Maximum atomic spin moment and gap between filled and empty levels across point defects in crystals that contain sulfur

The table below lists the maximum atomic spin moment and gap between filled and empty levels of 12 point defects in crystals that contain sulfur, all calculated with HSE06 in VASP 6.6.1. The crystal structures were relaxed beforehand with rev-vdW-DF2, not with the method used for these values.

\begin{tabular}{lrrrr}
\hline
crystal & crystal structure & defect & max. spin moment of an atom (μB) & gap between filled and empty levels (eV) \\
\hline
GeSnS4 & P-3m1 & P-doped, cell of 24 atoms & 0.280 & 0.45 \\
TaMo3Se3S5 & P3m1 & 11.1\% In & 0.338 & 0.00 \\
Mo2Te3S & P3m1 & S interstitial, cell of 25 atoms & 0.000 & 0.07 \\
WMoTeS3 & P3m1 & Mo-on-Te antisite, cell of 24 atoms & 1.786 & 0.03 \\
WMoTe3S & P3m1 & Br-doped, +2.4\% biaxial strain in the (0001) plane, cell of 24 atoms & 1.045 & 0.33 \\
WMoTe2S2 & P3m1 & Fe-doped, cell of 24 atoms & 3.140 & 0.16 \\
Ge4Se3S & Pm & 12.5\% Al & 0.178 & 0.34 \\
AlPS4 & I222 & 4.17\% I & 0.233 & 1.36 \\
WMoSe3S & P3m1 & W-on-Se antisite (site 2 of 3), cell of 24 atoms & 1.455 & 0.32 \\
W2SeS3 & P3m1 & W-on-S antisite (site 1 of 3), cell of 24 atoms & 1.817 & 0.62 \\
MoS2 & P6\_3/mmc & Mo-on-S antisite, cell of 24 atoms & 2.128 & 1.10 \\
WMoSe2S2 & P-6m2 & Mo-on-Se antisite, cell of 24 atoms & 2.048 & 0.78 \\
\hline
\end{tabular}

The gap between filled and empty levels ranges from 0.00 eV for TaMo3Se3S5 with 11.1% In up to 1.36 eV for AlPS4 with 4.17% I. Gap between filled and empty levels and maximum atomic spin moment don't seem to be connected in any obvious way here. Among the 4 crystals that contain tellurium, the mean gap between filled and empty levels is 0.15 eV. The remaining crystals give 0.62 eV.